**Effective hole mass and effective electron mass for crystals of space group P-3m1**

This table gives the effective hole mass and effective electron mass of 10 crystals of space group P-3m1. The values come from LDA calculations run in GPAW. These calculations start from structures relaxed with PBEsol. The mean atomic mass is not a result of the calculations. It follows from the formula.

```
crystal     mean atomic mass (u)  hole mass (mₑ)  electron mass (mₑ)
YAl2InO6                      35            1.64               0.414
Ba3Hf2TiO9                    64            1.15               0.635
Ba3HfTi2O9                    55            1.13               0.600
BaSr2Ti3O9                    40            1.12               0.542
KLiNb2Se4                     68            0.60               0.791
Mg3P2                         27            0.29               0.333
Pb2SeS                       131            0.24               0.226
BaMg2Sb2                      86            0.21               0.312
CaZn2As2                      64            0.14               0.193
BaMg2Bi2                     121            0.11               0.046
```

YAl2InO6 has the largest effective hole mass, with 1.64 mₑ. BaMg2Bi2 has the smallest, with 0.11 mₑ. The effective electron mass and the effective hole mass tend to rise together. Where the effective electron mass is larger, the effective hole mass is mostly larger too. KLiNb2Se4 and YAl2InO6 go against this tendency. KLiNb2Se4 has the larger effective electron mass of the two (0.791 mₑ against 0.414 mₑ). Yet its effective hole mass is smaller (0.60 mₑ against 1.64 mₑ). The mean effective hole mass is 1.26 mₑ for the 4 crystals that contain oxygen. It is 0.27 mₑ for the remaining crystals.